Collected here are the density of states near the Fermi level and electron–phonon coupling constant of 9 crystals of space group Amm2, as obtained from PBEsol calculations in the unnamed plane-wave code. The mean atomic mass in the table is not a result of the calculations but follows from the formula.

| crystal | mean atomic mass (u) | DOS within 0.2 eV of the Fermi level (states/eV per atom) | electron–phonon coupling λ |
|---|---|---|---|
| La2InSi | 105.2 | 1.011 | 0.529 |
| TaW2CN2 | 98.1 | 0.332 | 0.591 |
| ZrHf2TiN2 | 87.3 | 0.445 | 0.368 |
| Ta2NbCN2 | 82.5 | 0.230 | 0.306 |
| Ta2VCN2 | 75.5 | 0.206 | 0.270 |
| HfTi3N2 | 58.4 | 0.465 | 0.352 |
| Nb3CN2 | 53.1 | 0.260 | 0.306 |
| ZrTiSi4 | 41.9 | 0.231 | 0.170 |
| V3CN2 | 32.1 | 0.288 | 0.290 |

With 0.591, TaW2CN2 shows the largest electron–phonon coupling constant of the set, whereas ZrTiSi4, at 0.170, shows the smallest electron–phonon coupling constant. In most cases, a crystal with a higher mean atomic mass also has a larger electron–phonon coupling constant. Against this trend, Ta2VCN2 has a higher mean atomic mass than Nb3CN2 (75.5 u and 53.1 u), but an electron–phonon coupling constant that is smaller, 0.270 as opposed to 0.306.